The density of states near the Fermi level, distance to the site's neighbours and change in volume per atom of point defects in crystals that contain tantalum

Calculations with r2SCAN in the unnamed code provide the density of states near the Fermi level, distance to the site's neighbours and change in volume per atom of the 11 point defects in crystals that contain tantalum gathered in the table below.

```
crystal     crystal structure                      defect  DOS within 0.4 eV of the Fermi level (states/eV per atom)  mean distance to neighbours (Å)  change in volume (%)
TaZnB4                   Pmmm                     3.12% C                                                       0.16                             1.67                 −0.05
Ta2VN3                     P3                      25% Ti                                                       0.17                             2.14                 −1.92
Ta2AsP                   Imm2  Hf-doped, cell of 36 atoms                                                       0.19                             2.61                  0.68
TaNbP2                   Imm2                      25% As                                                       0.21                             2.58                  2.47
Ta2W2Si7Ge                 Cm                    14.3% As                                                       0.24                             2.68                  1.69
Zr3Ta2C5                 R-3m   W-doped, cell of 30 atoms                                                       0.24                             2.28                 −1.60
TaC                 rock salt                    6.25% Al                                                       0.31                             2.18                 −0.78
Ta4SiC3              P6_3/mmc                      25% As                                                       0.34                             2.65                  0.36
Ta2Si                  I4/mcm                    6.25% As                                                       0.55                             2.64                  0.27
Sc5Ta5Ge6                  Pm                    16.7% Bi                                                       0.63                             2.96                  3.85
Ta4Ru3W                I4/mmm  Zr-doped, cell of 32 atoms                                                       0.76                             2.78                  0.56
```

A tendency can be seen between the two properties, in that a larger distance to the site's neighbours usually comes with a higher density of states near the Fermi level. The tendency does not hold everywhere. Compared with TaC with 6.25% Al, Hf-doped Ta2AsP has the larger distance to the site's neighbours (2.61 Å against 2.18 Å) but a density of states near the Fermi level that is lower, 0.19 states/eV per atom against 0.31 states/eV per atom. The comparison of Ta2W2Si7Ge with 14.3% As with Ta2Si with 6.25% As also runs against the trend. With a distance to the site's neighbours of 2.68 Å, Ta2W2Si7Ge with 14.3% As exceeds the 2.64 Å of Ta2Si with 6.25% As and thus has the larger distance to the site's neighbours, but its density of states near the Fermi level (0.24 states/eV per atom) is lower than the value of 0.55 states/eV per atom obtained for Ta2Si with 6.25% As.